# Calculated electron affinity, band gap and ionisation energy of films that contain lithium

For each of 13 films that contain lithium, the table shows the electron affinity, band gap and ionisation energy. These figures were computed with HSE06@PBE, using GPAW 26.7.0. The structures come from an earlier relaxation with PBE.

| crystal | crystal structure | film | electron affinity (eV) | band gap (eV) | ionisation energy (eV) |
|---|---|---|---|---|---|
| LiNbS3(11-20) | R3c | 12.6 Å | 4.741 | 1.9 | 6.63 |
| Li2TaSbO6(11-20) | R-3 | 7.8 Å | 4.694 | 3.8 | 8.51 |
| LiSbSe2(010) | P2_1/m | 11.5 Å | 4.314 | 0.9 | 5.21 |
| Li4CdP2(11-20) | R-3m | 10.9 Å | 3.295 | 1.5 | 4.75 |
| LiNbO3(10-11) | – | 9 Å, O at the surface | 2.986 | 5.5 | 8.52 |
| Na2LiGaAs2(110) | Cmce | 4.6 Å | 2.784 | 1.4 | 4.19 |
| Li2PdO2(010) | Immm | 7.6 Å | 2.694 | 2.8 | 5.46 |
| LiPN2(110) | I-42d | 9.7 Å | 2.638 | 4.4 | 7.05 |
| Li2Te(311) | antifluorite | 11.8 Å | 2.159 | 3.0 | 5.12 |
| LiSiNO(100) | Pca2_1 | 10.5 Å | 1.971 | 5.0 | 7.00 |
| LiYNCl(11-20) | R3m | 3.5 Å | 1.557 | 2.8 | 4.36 |
| Li2O(311) | antifluorite | 12.6 Å | 1.411 | 4.1 | 5.50 |
| NaLiC2(100) | Imm2 | 4.1 Å | 0.782 | 4.9 | 5.63 |

The ionisation energy is highest for LiNbO3(10-11), at 8.52 eV, and lowest for Na2LiGaAs2(110), at 4.19 eV. In most pairs of crystals, the one with the larger band gap also has the higher ionisation energy. Compare Li2Te(311) with LiNbS3(11-20). With 3.0 eV against 1.9 eV, Li2Te(311) has the larger band gap. Its ionisation energy, however, is lower, at 5.12 eV against 6.63 eV. LiYNCl(11-20) and LiSbSe2(010) form a further exception. For LiYNCl(11-20) the band gap is 2.8 eV and for LiSbSe2(010) it is 0.9 eV, so LiYNCl(11-20) has the larger band gap. Even so, the ionisation energy of LiYNCl(11-20), 4.36 eV, is lower than that of LiSbSe2(010), 5.21 eV.